Computed outward shift of the neighbours and maximum shift of a host atom of selected point defects in crystals that contain phosphorus

Here we collect calculated outward shift of the neighbours and maximum shift of a host atom for 10 point defects in crystals that contain phosphorus. The calculations used MACE-MPA-0+D3(BJ) and were run in MACE.

| crystal | crystal structure | defect | mean outward shift of neighbours (Å) | max. shift of a host atom (Å) |
|---|---|---|---|---|
| NaPF6 | R-3 | Na vacancy, cell of 31 atoms | -0.035 | 0.136 |
| GaIn5P6 | P-4m2 | Ga-on-In antisite (site 1 of 3), cell of 24 atoms | -0.140 | 0.157 |
| Cd2PCl | R3m | Cl vacancy, cell of 27 atoms | -0.645 | 0.845 |
| Al2Ga2As3P | Cm | As-on-P antisite, cell of 32 atoms | 0.073 | 0.084 |
| Al4GaP5 | R3m | P vacancy (site 2 of 5), cell of 29 atoms | -0.363 | 0.406 |
| Al2Ga3AsP4 | Imm2 | Ga vacancy (next to 1 As and 3 P), cell of 29 atoms | -0.208 | 0.371 |
| AlGa5P6 | P3m1 | Ga vacancy (site 1 of 5), cell of 47 atoms | -0.192 | 0.193 |
| Al5GaAs2P4 | P3m1 | Ga-on-P antisite (site 1 of 4), cell of 36 atoms | 0.093 | 0.122 |
| Ga4InP5 | Imm2 | In-on-Ga antisite (site 2 of 2), cell of 30 atoms | 0.139 | 0.147 |
| Ca4BiPO | I4mm | P vacancy, cell of 34 atoms | 0.079 | 0.278 |

Crystals with a larger outward shift of the neighbours mostly have a smaller maximum shift of a host atom, though this is a tendency and not a strict rule. The In-on-Ga antisite in Ga4InP5 and the As-on-P antisite in Al2Ga2As3P go against this trend. The In-on-Ga antisite in Ga4InP5 has the larger outward shift of the neighbours of the two (0.139 Å against 0.073 Å), yet its maximum shift of a host atom (0.147 Å) is larger than that of the As-on-P antisite in Al2Ga2As3P (0.084 Å). The P vacancy in Ca4BiPO is a further exception. Its outward shift of the neighbours is larger than that of the Na vacancy in NaPF6 (0.079 Å against -0.035 Å), yet its maximum shift of a host atom is larger than that of the Na vacancy in NaPF6 (0.278 Å against 0.136 Å). The outward shift of the neighbours ranges from -0.645 Å for the Cl vacancy in Cd2PCl to 0.139 Å for the In-on-Ga antisite in Ga4InP5.